**Computed density and minimum direct gap for a set of crystals of space group Cm**

For 10 crystals of space group Cm, the density and minimum direct gap were calculated with AM05, using VASP. The results are given in the table below.

```
crystal       density (g/cm³)  minimum direct gap (eV)
AlGaSe3                 4.971                    0.954
AlGaO3                  4.795                    3.349
SiGe                    3.886                    0.950
Sc2Sn2Se5               5.238                    0.958
TiSn3Se2S6              4.436                    0.292
Na3Tl2Ag3Se4            5.820                    1.155
Al2GaInN4               5.148                    1.770
Si3GeC4                 3.952                    2.697
Ga2SiGeO7               4.788                    2.824
AlGaS3                  3.379                    1.306
```

At the upper end of the density values is Na3Tl2Ag3Se4, with 5.820 g/cm³. At the lower end is AlGaS3, with 3.379 g/cm³. In this table, the density and the minimum direct gap show no clear relation to each other. The calculations do not establish that every crystal here can be made, and a few exist only on paper.